Computed density of states near the Fermi level and degree of spin polarisation near the Fermi level for a set of crystals of space group Pm

The following table gives 12 crystals of space group Pm together with their density of states near the Fermi level and degree of spin polarisation near the Fermi level, as obtained from PBE calculations run in FLEUR. The structures themselves come from an earlier relaxation with PBEsol, not from the method used for the properties.

| crystal | DOS within 0.2 eV of the Fermi level (states/eV per atom) | degree of spin polarisation (%) |
|---|---|---|
| Co6NiRh | 1.151 | 59.2 |
| Co6NiCu | 1.099 | 72.4 |
| ZrIrMo2Si4 | 0.658 | 2.5 |
| V3PtSi4 | 0.841 | 8.2 |
| CoPt5Si2Ge | 0.516 | 37.1 |
| FeCo6Ni | 1.024 | 68.9 |
| CrMoBiSb3 | 0.768 | 26.2 |
| VNi2Pd3SiGe2 | 0.650 | 18.0 |
| Co3Ni3Pt2 | 1.108 | 70.1 |
| MnCo2Pd5 | 0.954 | 57.8 |
| Fe4CoPd | 0.824 | 37.6 |
| Co6NiRu | 1.318 | 38.4 |

At one end of the range is Co6NiRu, whose density of states near the Fermi level is highest in the table at 1.318 states/eV per atom, and at the other end is CoPt5Si2Ge, whose density of states near the Fermi level is lowest, at 0.516 states/eV per atom. A higher degree of spin polarisation near the Fermi level and a higher density of states near the Fermi level tend to go together in these crystals, even if not every crystal fits the pattern. Not every pair follows this pattern. Compare Co6NiCu and Co6NiRu: Co6NiCu has the higher degree of spin polarisation near the Fermi level, 72.4 % to 38.4 %, and still its density of states near the Fermi level, 1.099 states/eV per atom, is lower than the 1.318 states/eV per atom of Co6NiRu. The mean density of states near the Fermi level is 0.666 states/eV per atom for the 4 crystals that contain silicon and 1.031 states/eV per atom for all other crystals in the table.